We calculated the distance to the site's neighbours and change in volume per atom of 20 point defects in crystals that contain silicon with PET-MAD-S 1.6. The calculations were run in UPET. The results are in the table.

\begin{tabular}{lrrrr}
\hline
crystal & crystal structure & defect & mean distance to neighbours (Å) & change in volume (\%) \\
\hline
SiGe5 & I-4m2 & B-doped, cell of 30 atoms & 2.1396 & -3.014 \\
ZrCuSiAs & P4/nmm & 25\% Ni & 2.7079 & -1.118 \\
Si & Cmcm & P-doped, cell of 36 atoms & 2.3549 & -0.547 \\
Pt4Si3Ge & Pm & 16.7\% Zn & 2.6846 & -0.045 \\
PtSi & Pnma & 6.25\% Pd, −2\% biaxial strain in the (001) plane & 2.6499 & -0.001 \\
PdPtSi2 & Pmn2\_1 & Ga-doped, cell of 32 atoms & 2.6425 & 0.324 \\
SiGe3Sn2 & P3m1 & As-doped, cell of 24 atoms & 2.6125 & 0.343 \\
Ba2SrSi6 & P-1 & Rb-doped, cell of 36 atoms & 3.7204 & 0.384 \\
Pt3IrSi4 & Pm & 6.25\% Ga & 2.6360 & 0.449 \\
SiGe7 & R3m & 3.57\% As & 2.4933 & 0.475 \\
Si4Sn & C2/m & Bi-doped, cell of 30 atoms & 2.6719 & 0.662 \\
Si2Ge5Sn3 & R3m & 6.67\% As & 2.5701 & 0.702 \\
Ti3NbSi4 & Pmmm & 16.7\% Hf, +1\% biaxial strain in the (001) plane & 2.8521 & 0.751 \\
Li4HgRh2Si & R3m & Ga-doped, cell of 32 atoms & 2.5952 & 1.032 \\
RhSi & P2\_13 & As-doped, cell of 32 atoms & 2.5413 & 1.080 \\
SiGe2C & P-4m2 & In-doped, cell of 32 atoms & 2.5162 & 1.262 \\
SiGeSn2 & Pmm2 & 12.5\% Sb & 2.7601 & 1.666 \\
CaSi2 & R-3m & 12.5\% Sb, −1.2\% biaxial strain in the (0001) plane & 2.5829 & 1.899 \\
WSiC2 & P3m1 & 16.7\% Sc & 2.1300 & 2.287 \\
CoNiSi4 & P4/mmm & 25\% As, −1\% biaxial strain in the (001) plane & 2.3600 & 4.911 \\
\hline
\end{tabular}

The change in volume per atom is largest for CoNiSi4 with 25% As, at 4.911 %. It is smallest for B-doped SiGe5, at −3.014 %. Looking at the change in volume per atom and the distance to the site's neighbours together, we find no clear relation between them.